The table below lists the bulk modulus, shear modulus, Debye temperature and longitudinal speed of sound of 9 crystals that contain zirconium, all calculated with PET-OMat-S in UPET 0.3.1.

```
crystal     structure  bulk modulus (GPa)  shear modulus (GPa)  elastic Debye temperature (K)  longitudinal speed of sound (km/s)
ZrHf4TiN6        C2/m                 247                135.8                            509                                 6.1
Zr2CrMo5N8       P2/m                 284                171.2                            690                                 7.9
Zr3Hf2N5         C2/m                 242                132.2                            534                                 6.6
ZrV2H4         I4_1/a                 162                 63.0                            552                                 6.6
ZrTi3NbN5        I4mm                 267                136.3                            705                                 8.5
Zr2HfSn3N8       C2/m                 171                 91.3                            494                                 6.4
Zr2VCN2         P-3m1                 225                142.6                            680                                 7.9
ZrMoH            Amm2                 149                 58.0                            384                                 5.4
ZrPdRuSi2       I-4m2                 174                 83.8                            443                                 6.2
```

The highest longitudinal speed of sound in the table belongs to ZrTi3NbN5 (8.5 km/s). The lowest belongs to ZrMoH (5.4 km/s). Debye temperature and longitudinal speed of sound broadly move in the same direction in this set: a higher Debye temperature tends to come with a higher longitudinal speed of sound.

ZrHf4TiN6 and Zr2HfSn3N8 go against the trend. The Debye temperature is higher for ZrHf4TiN6 (509 K versus 494 K), but the longitudinal speed of sound of ZrHf4TiN6 (6.1 km/s) is lower than that of Zr2HfSn3N8 (6.4 km/s). Splitting the table helps here: 6 crystals contain nitrogen, with a mean longitudinal speed of sound of 7.2 km/s, while the others average 6.1 km/s.